Here we collect 7 crystals that contain lead together with their band gap and effective electron mass. Every value was calculated with PBEsol, using SIESTA.

```
crystal             band gap (eV)  electron mass (mₑ)
SiPbF6 (R-3)                  5.6                 0.9
BaZr2PbO6 (Amm2)              3.3                 0.6
ZrSnPb2O6 (P4/mmm)            2.3                 0.3
ZrSnPb2O6 (P4mm)              2.2                 0.4
PbZrO3 (P4mm)                 2.2                 0.3
Si2Ge3PbN8 (C2)               1.3                 0.2
Nb2SnPb3O9 (Cm)               1.1                 1.0
```

The effective electron mass is largest for Nb2SnPb3O9, at 1.0 mₑ, and smallest for Si2Ge3PbN8, at 0.2 mₑ. Knowing the effective electron mass of a crystal in this table tells us little about its band gap. Averaged over the 4 crystals that contain zirconium, the effective electron mass is 0.4 mₑ, compared with 0.7 mₑ for the remaining crystals.